For 8 crystals that contain selenium, the band gaps below were calculated with HSE06 using VASP. All calculations use structures relaxed earlier with r2SCAN. Mean atomic masses follow from the formulas, not from the calculations.

| crystal | band gap (eV) | mean atomic mass (u) |
|---|---|---|
| Zn4SeS3 (P-43m) | 3.0 | 55 |
| Mg3SeS2 (P3m1) | 3.8 | 36 |
| Cu2ZnSnSe4 (I-4) | 0.8 | 78 |
| GaCuSiSe4 (Ama2) | 0.6 | 68 |
| TiZnCu2Se2S2 (C2) | 1.5 | 58 |
| Mg2SeS (R3m) | 3.8 | 40 |
| Cd3TeSe2 (P-3m1) | 0.0 | 104 |
| InAgSe2 (R3m) | 0.0 | 95 |

Crystals with a higher mean atomic mass mostly have a smaller band gap. Cu2ZnSnSe4 is an exception: its mean atomic mass is higher than that of GaCuSiSe4 (78 u against 68 u), yet its band gap is larger (0.8 eV against 0.6 eV).

Such calculations leave open whether all of these crystals can be made, and some have never existed beyond paper.